**Density, effective electron mass, effective hole mass and band gap across crystals that contain aluminium**

Here are the density, effective electron mass, effective hole mass and band gap of 13 crystals that contain aluminium, as obtained from LDA calculations with CP2K 2026.2.

```
crystal,structure,density (g/cm³),electron mass (mₑ),hole mass (mₑ),band gap (eV)
Al5GaP6,P3m1,2.7,0.321,0.33,1.379
Al5GaAsP5,Pmm2,3.0,0.312,0.32,1.334
Al4As3P,Amm2,3.5,0.358,0.26,1.329
Al5GaN6,P3m1,3.9,0.332,0.75,3.679
MgAlGaO4,R3m,4.3,0.307,1.05,2.969
Al2InAs3,Imm2,4.6,0.077,0.18,1.120
AlGa2As3,Imm2,4.9,0.057,0.13,0.933
AlGa2As3,I-4m2,4.9,0.056,0.13,0.874
AlGa2In2As3P2,Cm,4.9,0.050,0.11,0.549
Ga3AlAs4,Cm,5.0,0.053,0.12,0.634
Al2GaN3,I4/mmm,5.4,0.466,0.71,2.458
Sc2AlInN4,R-3m,5.6,0.509,0.64,1.267
Al3BiO6,R3,6.5,0.577,1.61,2.498
```

Of all entries, Al5GaN6 has the largest band gap (3.679 eV), while the band gap of AlGa2In2As3P2 is smallest (0.549 eV). There is a tendency for the effective hole mass to be larger where the band gap is larger. An exception to this is Al5GaAsP5 compared with Sc2AlInN4. Its band gap is larger (1.334 eV against 1.267 eV), and still its effective hole mass (0.32 mₑ) is smaller than that of Sc2AlInN4 (0.64 mₑ). For the 7 crystals that contain arsenic, the mean band gap comes to 0.968 eV, compared with 2.375 eV for all other entries. Compare Al2GaN3 and Al3BiO6: almost equal in band gap (2.458 eV vs. 2.498 eV), yet the effective hole mass differs clearly (0.71 mₑ vs. 1.61 mₑ).